What follows is a table of 15 crystals that contain germanium. The formation energies in it were calculated at the PBEsol level with Quantum ESPRESSO 7.5. Keep in mind that the mean atomic mass comes from the formula, not from the calculations.

```
crystal      structure  mean atomic mass (u)  formation energy (eV/atom)
Ir8Si7Ge            Cm                112.94                      -0.680
Ta2Nb2WGe5        R-3m                109.47                       0.128
Hf3Ti2Ge3     P6_3/mcm                106.14                      -0.829
ZrHfSiGe          Pmmm                 92.61                      -0.593
Ge3Sn2Te3S2         Cm                 90.22                      -0.233
CuGe4Te2Se3        R3m                 84.62                      -0.127
W2Mo2Si5Ge3         Pm                 76.49                      -0.355
Cs2GePbO4           C2                 76.21                      -1.532
Hf4SiGeN8         C2/m                 66.20                      -1.200
Si5Ge2Sn3          R3m                 64.18                       0.135
TiNiGe            Pnma                 59.73                      -0.746
ZrHfGe2N4         Pmm2                 58.88                      -0.523
Ni6Pd2Si7Ge         Pm                 52.14                      -0.538
Li2CdGeS4       Pmn2_1                 40.90                      -0.872
Si6Ge3C             Cm                 39.84                       0.195
```

In this table I can't see any clear relation between formation energy and mean atomic mass. If you sort by formation energy, Si6Ge3C comes out on top with 0.195 eV/atom and Cs2GePbO4 at the bottom with -1.532 eV/atom. These numbers do not show which of the crystals can be made. Some of them have so far only been described on paper.